The table below lists the effective hole mass and mean nearest-neighbour distance of 10 crystals of space group Cm that contain oxygen, calculated with PBEsol in the unnamed plane-wave code. The mean atomic mass column is derived from the formula of each crystal, not calculated.

| crystal | hole mass (mₑ) | mean nearest-neighbour distance (Å) | mean atomic mass (u) |
|---|---|---|---|
| MgZnO2 | 0.8 | 1.969 | 30 |
| YAl2InO6 | 1.7 | 1.943 | 35 |
| MgZn4O5 | 0.6 | 1.966 | 37 |
| TaVMoO8 | 2.3 | 1.788 | 41 |
| Zr2WMoO10 | 1.9 | 1.883 | 44 |
| La2SiGeO7 | 1.5 | 1.813 | 45 |
| MgZn3Cd2O6 | 0.5 | 1.995 | 45 |
| MgZn2Cd2O5 | 0.3 | 2.008 | 46 |
| YScTa2O8 | 2.7 | 1.966 | 52 |
| PbSb2S3O3 | 1.2 | 2.216 | 66 |

The effective hole mass ranges from 0.3 mₑ for MgZn2Cd2O5 to 2.7 mₑ for YScTa2O8. A larger effective hole mass mostly goes with a smaller mean nearest-neighbour distance in this table. An exception: YScTa2O8 has a larger effective hole mass than La2SiGeO7 (2.7 mₑ and 1.5 mₑ), but the mean nearest-neighbour distance of YScTa2O8, 1.966 Å, is larger than that of La2SiGeO7, 1.813 Å. The 4 crystals that contain magnesium have a mean effective hole mass of 0.6 mₑ. The others have a mean of 1.9 mₑ.